# Minimum direct gaps in crystals of space group R-3m, calculated values

Below are 17 crystals of space group R-3m. The columns give their minimum direct gaps. These values come from PBE0@PBE calculations in GPAW 26.7.0. The crystal structures were relaxed beforehand with PBE. The mean atomic mass is a property of the formula. The calculations do not produce it.

```
crystal      minimum direct gap (eV)  mean atomic mass (u)
KPd2O3                          2.71                    50
Ag2BrCl                         2.84                    83
LuTaO4                          5.63                    70
InP                             1.71                    73
Cs4TaBiCl12                     3.09                    75
NaLi6BiO6                       3.58                    26
NaLuO2                          6.36                    57
AgBiS2                          2.31                    95
ZrSiO4                          6.26                    31
ZnSnN2                          2.25                    53
GaP                             2.52                    50
NaLiBi2F12                      5.45                    42
BaPbF4                          7.08                    70
SrPbF4                          7.11                    62
GaN                             2.46                    42
RbBiO2                          3.43                    82
CaPbF4                          7.05                    54
```

There is no clear trend of the minimum direct gap with the mean atomic mass in this table. The mean minimum direct gap is 7.08 eV for the 3 crystals that contain lead. It is 3.61 eV for the others. The series CaPbF4 7.05 eV, SrPbF4 7.11 eV, BaPbF4 7.08 eV replaces one element by the next in its group. The minimum direct gap shows no steady direction.

Calculations of this kind do not show whether all of these crystals can be made. Some exist only on paper.